**Calculated maximum gap near the Fermi level, distance to the site's neighbours and change in volume per atom for point defects in crystals that contain arsenic**

Here are maximum gap near the Fermi level, distance to the site's neighbours and change in volume per atom for 10 point defects in crystals that contain arsenic. None of these are measured. They were calculated with LDA in VASP 6.6.1.

| crystal | crystal structure | defect | max. gap near the Fermi level (eV) | mean distance to neighbours (Å) | change in volume (%) |
|---|---|---|---|---|---|
| AlAs | wurtzite | 25% Pb | 0.35 | 2.77 | 10.24 |
| Al4Ga2As5P | P3m1 | Te-doped, cell of 36 atoms | 0.87 | 2.68 | 2.00 |
| Al3AsP2 | Imm2 | Pb-doped, cell of 30 atoms | 1.14 | 2.68 | 2.49 |
| Al2SbAs | R3m | Cd-doped, cell of 28 atoms | 0.60 | 2.65 | 0.65 |
| Al3Ga3As5P | P3m1 | Te-doped, cell of 48 atoms | 0.93 | 2.65 | 1.38 |
| Al6As5P | Cm | Sn-doped, cell of 24 atoms | 0.33 | 2.58 | 2.21 |
| AlGa4As3P2 | R3m | Sb-doped, cell of 30 atoms | 0.63 | 2.55 | 1.67 |
| B3SbAs2 | Imm2 | Te-doped, cell of 30 atoms | 0.72 | 2.24 | 1.98 |
| AlBAs2 | R3m | S-doped, cell of 28 atoms | 0.43 | 1.99 | -1.96 |
| LiAsO3 | R-3 | Ge-doped, cell of 40 atoms | 3.81 | 1.89 | 0.13 |

AlAs with 25% Pb has the largest distance to the site's neighbours, at 2.77 Å. Ge-doped LiAsO3 has the smallest, at 1.89 Å. Compare distance to the site's neighbours and change in volume per atom. In most cases, the crystal with the larger distance to the site's neighbours also has the larger change in volume per atom. The tendency does not hold for Cd-doped Al2SbAs and Te-doped B3SbAs2. The distance to the site's neighbours is 2.65 Å for Cd-doped Al2SbAs and 2.24 Å for Te-doped B3SbAs2. The change in volume per atom is 0.65 % for Cd-doped Al2SbAs and 1.98 % for Te-doped B3SbAs2, so smaller for Cd-doped Al2SbAs. 5 crystals here contain phosphorus. Their mean distance to the site's neighbours is 2.63 Å. For the others, it is 2.31 Å.